For 12 crystals that contain gallium, we compute the shear modulus and Debye temperature with SevenNet-0, using SevenNet, and collect the results in the table below.

```
crystal	shear modulus (GPa)	elastic Debye temperature (K)
BaGa3Sn2 (P-3m1)	4.2	94.55
GaIn3Sb4 (P-43m)	12.5	156.32
GaSbO4 (P3_121)	13.1	227.24
ZnGaAgSe3 (Cm)	14.3	188.69
GaInAsN (I2_12_12_1)	18.2	220.58
ScGa2InS6 (R3)	21.1	281.62
Sc2GaInS6 (R3)	24.6	313.31
Ga5InAs5P (P1)	25.5	260.63
Al3GaIn2P6 (P31m)	32.2	358.79
GaInO3 (R3c)	59.2	439.19
AlGa3O6 (R3)	85.4	605.91
Al3GaIn2N6 (P1)	86.8	586.35
```

The highest shear modulus we find is that of Al3GaIn2N6, 86.8 GPa, and the lowest shear modulus is that of BaGa3Sn2, 4.2 GPa. The shear modulus and the Debye temperature mostly rise together: a higher shear modulus usually comes with a higher Debye temperature. Compared with GaSbO4, ZnGaAgSe3 goes against the trend. It has a higher shear modulus, 14.3 GPa instead of 13.1 GPa, and still its Debye temperature of 188.69 K is lower than the 227.24 K of GaSbO4. The 3 crystals that contain aluminium have a mean shear modulus of 68.1 GPa, while the others average 21.4 GPa.